Here are 7 crystals of space group P312 that contain oxygen, each with its formation energy and transverse speed of sound. The numbers come from calculations with SevenNet-l3i5, run in SevenNet.

| crystal | formation energy (eV/atom) | transverse speed of sound (km/s) |
|---|---|---|
| Pb2SbAs3O12 | −1.2989 | 2.731 |
| LaTiAsO6 | −2.5379 | 3.223 |
| PbSbAsO6 | −1.3415 | 2.635 |
| Zr3Hf3O2 | −1.3719 | 2.185 |
| LaTiBiO6 | −2.3343 | 2.631 |
| GaBiTeO6 | −1.3556 | 2.848 |
| Pb2Sb3AsO12 | −1.3804 | 2.553 |

The formation energy spans a range from −2.5379 eV/atom for LaTiAsO6 to −1.2989 eV/atom for Pb2SbAs3O12. For this set of crystals, the transverse speed of sound does not track the formation energy.